Minimum direct gap and effective hole mass of crystals that contain boron

Calculations with GLLB-SC in GPAW provide the minimum direct gap and effective hole mass of 8 crystals that contain boron, which are given in the table below. The crystal structures had been relaxed with PBE before these calculations. The mean atomic mass is included for reference. It is derived from the formula, not from the calculations.

| crystal | minimum direct gap (eV) | mean atomic mass (u) | hole mass (mₑ) |
|---|---|---|---|
| AlBAs2 (R3m) | 0.762 | 46.91 | 0.22 |
| ScGa2BP4 (Pm) | 1.532 | 39.89 | 0.71 |
| Ga2B3P2N3 (Cm) | 2.472 | 27.58 | 0.39 |
| B6Sb (R-3m) | 3.198 | 26.66 | 0.51 |
| AlB2P3 (P3m1) | 1.958 | 23.59 | 0.38 |
| ScAl4BN6 (P3m1) | 4.968 | 20.64 | 0.97 |
| B6As (R-3m) | 3.659 | 19.97 | 0.65 |
| BN (wurtzite) | 10.812 | 12.41 | 0.72 |

The effective hole mass is largest for ScAl4BN6, at 0.97 mₑ, and smallest for AlBAs2, at 0.22 mₑ. In general, a larger minimum direct gap goes together with a larger effective hole mass. Compare Ga2B3P2N3 with ScGa2BP4. The minimum direct gap is larger for Ga2B3P2N3 (2.472 eV, against 1.532 eV), while the effective hole mass of Ga2B3P2N3 is smaller (0.39 mₑ, against 0.71 mₑ).